The table below lists the formation energy and volume per atom of 10 crystals of space group C2/m. All values were calculated with r2SCAN in the unnamed code.

```
crystal     formation energy (eV/atom)  volume per atom (Å³)
BaSr2Ca15                         0.02                45.577
Na7Ag2P3                         -0.26                36.686
Ti2SiGe                          -0.51                15.178
Co3IrSi8                         -0.43                13.158
VW2Si6                           -0.35                13.146
Co3NiSi8                         -0.43                12.572
Zr3CN2                           -1.70                12.392
ZrHf2Ti2N5                       -1.89                10.954
MgTiO3                           -3.18                10.438
WMo3N4                           -0.44                10.008
```

The volume per atom and the formation energy seem to follow each other: in most cases, a crystal with a larger volume per atom also has a higher formation energy. Ti2SiGe departs from this tendency: its volume per atom is larger than that of Co3NiSi8 (15.178 Å³ against 12.572 Å³), yet its formation energy is lower (-0.51 eV/atom against -0.43 eV/atom).

A mean formation energy of -1.86 eV/atom is found for the 3 crystals that contain titanium, while the other crystals have a mean of -0.51 eV/atom. The formation energy ranges from -3.18 eV/atom for MgTiO3 up to 0.02 eV/atom for BaSr2Ca15.